Here we look at 12 crystals of space group Pnma. Their shear modulus, volume per atom and maximum zone-centre phonon frequency without LO shift were calculated with PET-MAD-S 1.6, using UPET 0.3.1, and are collected in the table.

| crystal | shear modulus (GPa) | volume per atom (Å³) | max. phonon at Γ, no LO shift (cm⁻¹) |
|---|---|---|---|
| RbTlTe | 5 | 42.390 | 117 |
| TlPbI3 | 7 | 41.727 | 119 |
| KTlTe | 4 | 37.932 | 132 |
| KSn3P3 | 14 | 29.267 | 335 |
| AgSbS | 9 | 26.953 | 337 |
| ZrPtSi | 81 | 16.381 | 366 |
| SnAs2S4 | 8 | 23.920 | 373 |
| CuAsS2 | 21 | 19.837 | 375 |
| HfTaSi | 101 | 17.422 | 386 |
| TiPtSi | 84 | 14.800 | 428 |
| SrSi2 | 24 | 25.788 | 513 |
| CsAlH4 | 4 | 19.545 | 1804 |

The volume per atom ranges from 14.800 Å³ for TiPtSi up to 42.390 Å³ for RbTlTe. If we order the crystals by volume per atom, the maximum zone-centre phonon frequency without LO shift mostly falls along the list. A case that runs against it is SrSi2, whose volume per atom of 25.788 Å³ exceeds the 16.381 Å³ of ZrPtSi, while its maximum zone-centre phonon frequency without LO shift of 513 cm⁻¹ is higher than the value for ZrPtSi, 366 cm⁻¹. Look at CuAsS2 (volume per atom 19.837 Å³, maximum zone-centre phonon frequency without LO shift 375 cm⁻¹) and CsAlH4 (volume per atom 19.545 Å³, maximum zone-centre phonon frequency without LO shift 1804 cm⁻¹): close in the one, clearly apart in the other. If we separate the 3 crystals that contain thallium from the rest, the mean volume per atom is 40.683 Å³ for the first group and 21.546 Å³ for the second.